Results for crystals of space group Cm that contain arsenic: transverse speed of sound and Young's modulus

For 8 crystals of space group Cm that contain arsenic, the transverse speed of sound and Young's modulus were computed with MACE using MACE-MPA-0. The values are collected in the table below.

```
crystal        transverse speed of sound (km/s)  Young's modulus (GPa)
Al12BiSb4AsP6                              2.82                  76.18
In6As5P                                    2.05                  57.86
Ga6Sb5As                                   2.21                  65.98
AlGa2BAs4                                  2.75                  91.18
Al6Sb5As                                   2.51                  66.79
Ga2In4As5P                                 2.20                  65.06
Ta3Nb3As2P4                                3.54                 296.27
In6Sb5As                                   1.79                  45.69
```

Within this set, Ta3Nb3As2P4 shows the highest Young's modulus and In6Sb5As the lowest. Where the transverse speed of sound is higher, the Young's modulus is usually higher too. A comparison of Al12BiSb4AsP6 with AlGa2BAs4 runs the other way. With 2.82 km/s against 2.75 km/s, the transverse speed of sound of Al12BiSb4AsP6 is higher, while its Young's modulus, 76.18 GPa against 91.18 GPa, is lower. Replacing one element by the next member below it in the same group, as in Al6Sb5As 66.79 GPa, Ga6Sb5As 65.98 GPa, In6Sb5As 45.69 GPa, lowers the Young's modulus at every step.